Listed here are 11 crystals of space group P4/mmm, each with its bulk modulus, formation energy and elastic constant C13 as calculated in CP2K 2026.2 at the PBE level.

| crystal | bulk modulus (GPa) | formation energy (eV/atom) | C13 (GPa) |
|---|---|---|---|
| BaZrSeO2 | 98.0 | -2.5099 | 28 |
| Sr2TiPbO6 | 126.3 | -2.3058 | 64 |
| HfNbPb2O6 | 170.0 | -2.2743 | 105 |
| ZrZn2In | 90.2 | -0.3010 | 59 |
| SrZrSeO2 | 100.1 | -2.5426 | 27 |
| Ge4Se3S | 59.3 | -0.2419 | 9 |
| CaZrSeO2 | 101.2 | -2.5007 | 27 |
| Al2CoCu | 150.3 | -0.4033 | 126 |
| NbAlPb2O6 | 168.3 | -2.1123 | 111 |
| TaAl6W | 131.8 | -0.0442 | 115 |
| ZrTaC2 | 278.1 | -0.8279 | 115 |

- The elastic constant C13 ranges from 9 GPa for Ge4Se3S up to 126 GPa for Al2CoCu.
- Sorting the table by bulk modulus shows the elastic constant C13 mostly rising with it, so crystals with a higher bulk modulus usually have a higher elastic constant C13.
- One exception to this is HfNbPb2O6, which has a higher bulk modulus than TaAl6W (170.0 GPa against 131.8 GPa), yet its elastic constant C13 of 105 GPa is lower than the 115 GPa of TaAl6W.
- CaZrSeO2 and ZrZn2In also go against the tendency. The bulk modulus of CaZrSeO2 is higher at 101.2 GPa, compared with 90.2 GPa for ZrZn2In, but its elastic constant C13 is lower, 27 GPa against 59 GPa.
- Splitting the table helps here: the 4 crystals that contain selenium reach a mean elastic constant C13 of 23 GPa, and the remaining ones 99 GPa.